Crystals of space group I-4m2 that contain nitrogen: band gaps

The table holds 6 crystals of space group I-4m2 that contain nitrogen. It lists their band gaps. Quantum ESPRESSO 7.5 was used to compute these with WC. A separate relaxation with PBEsol gave the crystal structures. Mean atomic mass is taken from the formula. It is not part of the computed results.

| crystal | mean atomic mass (u) | band gap (eV) |
|---|---|---|
| Sc2InN3 | 41 | 1.8 |
| Ga2InN3 | 49 | 0.6 |
| Mg4SbNCl2 | 38 | 0.5 |
| Mg4SbI2N | 61 | 0.0 |
| AlGa2As2N | 55 | 0.0 |
| Al2InN3 | 35 | 1.7 |

- Among the crystals here, 3 contain indium. For these, the band gap averages 1.4 eV. For all others it averages 0.2 eV.
- The band gap mostly falls as the mean atomic mass grows. A few crystals may break this pattern.
- An exception: Sc2InN3 has a mean atomic mass of 41 u, above the 38 u of Mg4SbNCl2. Its band gap, 1.8 eV, is larger than the 0.5 eV of Mg4SbNCl2.

The band gaps here come from WC. Such band gaps are usually smaller than measured ones. Calculations of this kind do not show whether all of these crystals can be made. Some exist only on paper.